Table of density and bulk modulus: crystals that contain hafnium

Calculated with r2SCAN in GPAW 26.7.0, the density and bulk modulus of 6 crystals that contain hafnium are listed here.

```
crystal                density (g/cm³)  bulk modulus (GPa)
HfPtSi (half-Heusler)             11.9              172.41
HfZn3AlGa2 (C2/m)                  7.2               90.04
Hf2CoPd (Heusler)                 12.6              155.83
HfC (NiAs type)                   11.9              224.90
HfTaIr6 (Fm-3m)                   20.8              318.65
HfCd2 (cubic Laves)               10.8              102.97
```

Broadly, bulk modulus rises with density. An exception is Hf2CoPd. Its density, 12.6 g/cm³, is higher than that of HfC, 11.9 g/cm³, but its bulk modulus, 155.83 GPa, is lower than the 224.90 GPa of HfC. The highest bulk modulus is that of HfTaIr6, at 318.65 GPa, and the lowest is that of HfZn3AlGa2, at 90.04 GPa.